### Table of density and volume per atom for crystals that contain oxygen

We ran PET-MAD-S 1.6 calculations in UPET for 16 crystals that contain oxygen, and the table gives their density and volume per atom. The column for mean atomic mass is taken from the formula, not from the calculations.

```
crystal           structure  density (g/cm³)  volume per atom (Å³)  mean atomic mass (u)
HfCdMoO6               P312              7.0                  12.7                    54
La4CrWO12              Amm2              5.6                  16.1                    55
ZrHfGe2O8               I-4              7.2                  10.4                    45
SrGeO3     cubic perovskite              6.3                  11.0                    42
HfTi3O8               I-42m              6.1                  10.2                    38
Lu2O3                  R-3c              9.8                  13.5                    80
RbHf2GaO6            P4/mmm              6.9                  14.5                    61
ZrTi3O8                C2/m              4.6                  11.0                    30
CaOsO3               I4/mcm              7.9                  11.6                    56
Li2VBiO6                 R3              5.6                  10.9                    37
Hf2VAlO8                I-4              7.6                  10.2                    47
VGaO4                  Cmmm              5.2                   9.8                    31
Zn5CdO6                  Cm              5.9                  12.5                    45
Si3Bi4O12             I-43d              6.8                  14.4                    59
PbTiO3                 P4mm              7.7                  13.1                    61
Sr2TaAlO6             Fm-3m              6.7                  11.8                    48
```

La4CrWO12 tops the table in volume per atom with 16.1 Å³, while VGaO4 comes last with 9.8 Å³. There is a tendency for the mean atomic mass to be higher in crystals whose volume per atom is larger.

Compare ZrTi3O8 with Hf2VAlO8. With 11.0 Å³, ZrTi3O8 has a larger volume per atom than Hf2VAlO8 (10.2 Å³), and still its mean atomic mass of 30 u is lower than that of Hf2VAlO8, which is 47 u. The same happens for La4CrWO12 and PbTiO3. Although La4CrWO12 has the larger volume per atom of the two (16.1 Å³ for La4CrWO12, 13.1 Å³ for PbTiO3), its mean atomic mass is lower, with 55 u against 61 u for PbTiO3. Of the crystals in the table, 3 contain vanadium. Their mean volume per atom is 10.3 Å³, and that of the others is 12.5 Å³. Calculations like these leave open whether every crystal can be made, and a few of them exist only on paper.